For 10 crystals that contain oxygen, band gaps were calculated with HSE06 in VASP and are tabulated below. All crystal structures had been relaxed with PBE before these calculations. Only the mean atomic mass is not a calculated quantity, as it is set by the formula.

```
crystal                    mean atomic mass (u)  band gap (eV)
Si2GeCO8 (P3)                                22           6.05
CaTi2O5 (Pmmn)                               27           4.70
AlGa3O6 (R3)                                 33           4.81
CaSc2HfO6 (R3)                               40           6.28
BaSrTi2O6 (Imm2)                             42           3.59
VAlCd4O8 (P2/m)                              47           1.47
Ta2NbVO10 (Amm2)                             48           3.17
Ba3ZrTi2O9 (Amm2)                            50           3.71
LaGaO3 (cubic perovskite)                    51           4.69
HfTi2Pb3O9 (P4/mmm)                          69           2.90
```

The largest band gap belongs to CaSc2HfO6 (6.28 eV), the smallest to VAlCd4O8 (1.47 eV). Broadly, a crystal with a higher mean atomic mass has a smaller band gap. This does not hold for LaGaO3 and VAlCd4O8. Although LaGaO3 has the higher mean atomic mass (51 u against 47 u), its band gap of 4.69 eV is larger than the 1.47 eV of VAlCd4O8.